Maximum zone-centre phonon frequency without LO shift, elastic constant C12 and transverse speed of sound for crystals that contain tungsten: calculated values

Listed below are 10 crystals that contain tungsten with their maximum zone-centre phonon frequency without LO shift, elastic constant C12 and transverse speed of sound. All values were calculated with SevenNet-l3i5 in SevenNet.

\begin{tabular}{lrrr}
\hline
crystal & max. phonon at Γ, no LO shift (cm⁻¹) & C12 (GPa) & transverse speed of sound (km/s) \\
\hline
Sr3FeWO7 (I4mm) & 715.44 & 70.64 & 3.059 \\
TaNb2Ru2W (P4mm) & 168.05 & 201.83 & 1.507 \\
GaW4Se8 (F-43m) & 280.95 & 63.17 & 1.861 \\
Ta2Co9W (P-3m1) & 274.09 & 201.08 & 2.882 \\
Al6CuW (P4/mmm) & 348.10 & 120.28 & 2.160 \\
ReW3O12 (P4/mmm) & 976.29 & 42.25 & 4.104 \\
Nb2W3 (R-3m) & 205.26 & 207.70 & 1.973 \\
TiAlPtW (P4mm) & 326.67 & 179.48 & 2.245 \\
Re2W3 (R-3m) & 190.17 & 273.72 & 2.139 \\
TiWCN (R3m) & 655.58 & 280.51 & 2.886 \\
\hline
\end{tabular}

A tendency can be seen for the maximum zone-centre phonon frequency without LO shift to be higher where the transverse speed of sound is higher. Against this tendency, Ta2Co9W has a higher transverse speed of sound than Al6CuW (2.882 km/s against 2.160 km/s) and still a lower maximum zone-centre phonon frequency without LO shift (274.09 cm⁻¹ against 348.10 cm⁻¹). The maximum zone-centre phonon frequency without LO shift is highest for ReW3O12 (976.29 cm⁻¹) and lowest for TaNb2Ru2W (168.05 cm⁻¹).